Mean nearest-neighbour distance and surface energy across films with (11-20) faces

The table lists mean nearest-neighbour distance and surface energy for 16 films with (11-20) faces. All values were calculated with PBE in Quantum ESPRESSO 7.5.

```
crystal,crystal structure,film,mean nearest-neighbour distance (Å),surface energy (J/m²)
Ti4C3N(11-20),R-3m,4.6 Å,2.104,3.527
Hf3N2(11-20),R-3m,11.3 Å,2.189,2.403
CoRh(11-20),R-3m,7.9 Å,2.484,2.196
CuPt(11-20),R-3m,6.8 Å,2.594,1.871
Zr3MoN4(11-20),P-6m2,4.7 Å,2.075,1.826
Al3CuPt(11-20),P3m1,4.2 Å,2.522,1.216
Al(11-20),hcp,7.1 Å,2.806,0.988
SnGeSiC(11-20),P3m1,5.6 Å,2.059,0.921
In4AuIr(11-20),R-3m,9.2 Å,2.741,0.741
Al2In3P5(11-20),R3m,8.2 Å,2.435,0.633
Y2ClF(11-20),R3m,7.4 Å,2.443,0.551
MgZn4S5(11-20),R3m,3.9 Å,2.276,0.333
GeSn4Te4Se(11-20),R3m,6.6 Å,2.801,0.302
In3AsPN(11-20),P3m1,4.0 Å,2.317,0.286
K2Ba3Sr3(11-20),R3m,7.1 Å,4.251,0.223
InBP2(11-20),R3m,5.5 Å,2.088,0.067
```

There is no clear link between mean nearest-neighbour distance and surface energy in these data. The mean nearest-neighbour distance ranges from 2.059 Å for SnGeSiC(11-20) to 4.251 Å for K2Ba3Sr3(11-20). Compare Zr3MoN4(11-20) and InBP2(11-20). The mean nearest-neighbour distance is almost equal (2.075 Å, 2.088 Å). The surface energy is not (1.826 J/m², 0.067 J/m²).